# Surface energy, mean nearest-neighbour distance, density of states near the Fermi level and work function of films that contain tantalum

This file covers 14 films that contain tantalum. Their surface energy, mean nearest-neighbour distance, density of states near the Fermi level and work function are results of calculations with PBEsol in the unnamed code, not measured values.

| crystal | crystal structure | film | surface energy (J/m²) | mean nearest-neighbour distance (Å) | DOS within 0.2 eV of the Fermi level (states/eV per atom) | work function (eV) |
|---|---|---|---|---|---|---|
| Ta8Co(110) | I4/mmm | 6.8 Å | 2.80 | 2.712 | 1.146 | 4.9 |
| TaWMo(100) | I4mm | 7.9 Å | 3.95 | 2.628 | 1.087 | 4.1 |
| Ta6Mo(001) | C2/m | 14.5 Å | 3.06 | 2.747 | 1.086 | 3.9 |
| TaPd8(100) | I4/mmm | 16.5 Å | 2.14 | 2.692 | 0.912 | 4.8 |
| Ta8W(100) | I4/mmm | 14.7 Å | 2.78 | 2.754 | 0.883 | 3.9 |
| TaW6(001) | C2/m | 7.0 Å | 4.10 | 2.618 | 0.777 | 4.1 |
| Hf2TaSi2(100) | P4/mbm | 10.2 Å | 2.87 | 2.567 | 0.749 | 4.1 |
| Ta5W4Mo(101) | P4/mmm | 12.6 Å | 3.70 | 2.697 | 0.721 | 4.1 |
| Ta2BP(11-20) | R-3m | 8.3 Å | 2.76 | 2.269 | 0.562 | 4.5 |
| Ta2CS(11-20) | R-3m | 8.1 Å | 2.33 | 2.234 | 0.486 | 4.1 |
| TaMoCN(11-20) | P-6m2 | 10.8 Å | 1.47 | 2.044 | 0.460 | 3.5 |
| TaNbSe8(100) | P422 | 5.9 Å | 0.19 | 2.438 | 0.364 | 4.5 |
| HfTa2NbC4(010) | C2/m | 7.9 Å | 3.64 | 2.147 | 0.361 | 3.8 |
| HfTaNbC3(100) | Imm2 | 9.5 Å | 3.66 | 2.159 | 0.333 | 3.9 |

Within the table, the density of states near the Fermi level is highest for Ta8Co(110), at 1.146 states/eV per atom, and lowest for HfTaNbC3(100), at 0.333 states/eV per atom. In general, a larger mean nearest-neighbour distance is accompanied by a higher density of states near the Fermi level, with some exceptions. The tendency does not hold for Ta8W(100) and TaWMo(100). Although the mean nearest-neighbour distance of Ta8W(100) is larger (2.754 Å compared with 2.628 Å), its density of states near the Fermi level, 0.883 states/eV per atom, is lower than that of TaWMo(100), 1.087 states/eV per atom. Ta8Co(110) and Ta5W4Mo(101) differ little in the mean nearest-neighbour distance, at 2.712 Å and 2.697 Å, but their density of states near the Fermi level, 1.146 states/eV per atom and 0.721 states/eV per atom, is distinctly different. The 3 crystals that contain niobium have a mean density of states near the Fermi level of 0.353 states/eV per atom, compared with 0.806 states/eV per atom for the others.